**Data for crystals that contain silicon: volume per atom and Young's modulus**

Listed here are the volume per atom and Young's modulus of 9 crystals that contain silicon, each value calculated with PET-MAD-S 1.6 in UPET.

| crystal | structure | volume per atom (Å³) | Young's modulus (GPa) |
|---|---|---|---|
| Si7Sn | I-42m | 21.7 | 120.22 |
| ZrHfSiGe | Pm | 17.8 | 191.55 |
| HfTiV2Si4 | Pmmm | 14.3 | 113.24 |
| Zn2Si | antifluorite | 16.9 | 68.20 |
| Ta2VSi6 | C222 | 13.7 | 326.74 |
| WMoSi3Ge | Amm2 | 13.7 | 378.54 |
| CdAg2SiS4 | I-42m | 22.3 | 46.09 |
| YVCu2Si4 | P4mm | 15.1 | 177.31 |
| ZrTiSi3Ge | C2 | 15.8 | 196.95 |

The Young's modulus and the volume per atom tend to move in opposite directions, with some exceptions. One deviation concerns ZrHfSiGe and HfTiV2Si4: with 191.55 GPa against 113.24 GPa, ZrHfSiGe has the higher Young's modulus, yet its volume per atom, 17.8 Å³, is larger than the 14.3 Å³ of HfTiV2Si4.